# Crystals that contain oxygen: minimum direct gaps

The following table gathers calculated minimum direct gaps for 13 crystals that contain oxygen. The calculations were performed in GPAW at the PBE0@PBE level. Before these calculations, the structures were relaxed using PBEsol. It should be borne in mind that the mean atomic mass follows from the formula rather than from the calculations.

| crystal | structure | mean atomic mass (u) | minimum direct gap (eV) |
|---|---|---|---|
| MgO | rock salt | 20 | 7.203 |
| Ca4Sb2O | I4/mmm | 60 | 2.683 |
| Ga3InO6 | Pc | 42 | 4.367 |
| NaAgH2O2 | P2_12_12 | 27 | 4.042 |
| BaZrHfPbO6 | Pmmm | 71 | 6.168 |
| BaAlGaCl2O3 | P-62c | 44 | 5.548 |
| MgO | wurtzite | 20 | 5.791 |
| MgGa2O4 | R3m | 33 | 5.029 |
| BaZrAl2O6 | P4/mmm | 38 | 4.793 |
| Mg2ZnCdO4 | P4mm | 36 | 4.369 |
| Al2CO | P-6m2 | 20 | 3.628 |
| La2Sn2O7 | Fd-3m | 57 | 5.145 |
| K3TaNb2O9 | Cm | 42 | 4.875 |

The minimum direct gap is largest for MgO (rock salt), with 7.203 eV, and smallest for Ca4Sb2O, with 2.683 eV. No evident connection between the mean atomic mass and the minimum direct gap emerges from these values. If one separates the 4 crystals that contain magnesium from the others, the mean minimum direct gap is 5.598 eV in the first group and 4.583 eV in the second.